**Calculated volume per atom and density of crystals of space group P4mm**

We calculated the volume per atom and density of 13 crystals of space group P4mm. The method was PBEsol. The calculations ran in GPAW 26.7.0. The mean atomic mass comes from the formula alone. No calculation was needed for it.

| crystal | volume per atom (Å³) | density (g/cm³) | mean atomic mass (u) |
|---|---|---|---|
| CsRbAgSbI6 | 41.828 | 4.801 | 120.94 |
| In2BiP | 25.513 | 7.641 | 117.40 |
| IrRuSiGe | 13.417 | 12.190 | 98.50 |
| AlGaIrRu | 13.419 | 12.065 | 97.50 |
| In4Ni3Sn | 17.619 | 8.883 | 94.26 |
| Al3CoPtIr | 13.095 | 11.142 | 87.86 |
| In2Fe2SeC | 17.294 | 6.918 | 72.05 |
| KIn2AsC | 25.656 | 4.604 | 71.13 |
| V3InCu3Pd | 13.629 | 8.601 | 70.59 |
| CoPt2RuSi8 | 14.796 | 7.247 | 64.57 |
| Ti2Al3NiRu4 | 13.406 | 7.923 | 63.97 |
| CoBiO3 | 11.226 | 9.346 | 63.18 |
| Ca2HfSnO6 | 13.496 | 5.824 | 47.34 |

Crystals with a larger volume per atom mostly have a lower density. Not every pair follows the trend. For In4Ni3Sn, the volume per atom is 17.619 Å³ and the density is 8.883 g/cm³. For Ca2HfSnO6, they are 13.496 Å³ and 5.824 g/cm³. So In4Ni3Sn has the larger volume per atom but the higher density. Compare In4Ni3Sn with Ca2HfSnO6. In4Ni3Sn has more volume per atom. But its mean atomic mass is 94.26 u, while that of Ca2HfSnO6 is 47.34 u. Because density is mass over volume, the heavier atoms make In4Ni3Sn the denser crystal.